Maximum atomic spin moment, lattice parameter c, formation energy and volume per atom for a set of crystals of space group Pmma

For 13 crystals of space group Pmma, the maximum atomic spin moment, lattice parameter c, formation energy and volume per atom were calculated with PBE+U in VASP and collected in the table below.

| crystal | max. spin moment of an atom (μB) | c (Å) | formation energy (eV/atom) | volume per atom (Å³) |
|---|---|---|---|---|
| GdLuRu2C4 | 6.88 | 6.086 | −0.11 | 13.6 |
| KCr2InF10 | 2.88 | 6.444 | −2.89 | 13.7 |
| RbInNi2F10 | 2.28 | 6.522 | −2.27 | 13.4 |
| RbSc2VF10 | 1.89 | 6.734 | −3.83 | 14.7 |
| CsIn2FeF10 | 4.43 | 6.911 | −2.84 | 15.7 |
| Gd2Pd3Ge2 | 6.94 | 6.976 | −0.77 | 20.4 |
| CsMn2InF10 | 3.97 | 6.994 | −2.75 | 14.6 |
| RbMn3F10 | 4.13 | 6.995 | −2.79 | 14.1 |
| Eu2Ni3Ge2 | 6.75 | 7.306 | −0.46 | 19.4 |
| GdMgIn3Pt | 6.98 | 7.478 | −0.53 | 22.8 |
| SrLuNi2O5 | 1.59 | 7.550 | −2.34 | 12.1 |
| BaLaFe2O5 | 4.19 | 7.809 | −2.60 | 14.2 |
| SrScFe2O5 | 4.22 | 7.821 | −2.49 | 12.8 |

No clear connection between the formation energy and the lattice parameter c appeared in these data. The 3 crystals that contain oxygen averaged 7.727 Å in lattice parameter c, while all other crystals averaged 6.845 Å.